The table lists lattice parameter a and lattice parameter b for 9 crystals of space group Immm that contain molybdenum. All values were calculated with EAM in LAMMPS.

\begin{tabular}{lrr}
\hline
crystal & a (Å) & b (Å) \\
\hline
Pt2Mo & 2.7426 & 4.0519 \\
Ag2Mo & 2.8053 & 4.2608 \\
CoMo3 & 3.0762 & 4.4156 \\
WMo3 & 3.1578 & 4.4687 \\
W3Mo & 3.1661 & 4.4804 \\
TaMo3 & 3.1825 & 4.4988 \\
TiMo3 & 3.1554 & 4.5051 \\
AlMo3 & 3.1219 & 4.5452 \\
Ta2WMo & 3.2212 & 4.5526 \\
\hline
\end{tabular}

In general, the larger the lattice parameter b, the larger the lattice parameter a. Not every pair fits. For AlMo3 the lattice parameter b is 4.5452 Å, for W3Mo it is 4.4804 Å, so AlMo3 has the larger lattice parameter b. Its lattice parameter a, 3.1219 Å, is still smaller than that of W3Mo, 3.1661 Å. The lattice parameter a is largest for Ta2WMo (3.2212 Å) and smallest for Pt2Mo (2.7426 Å).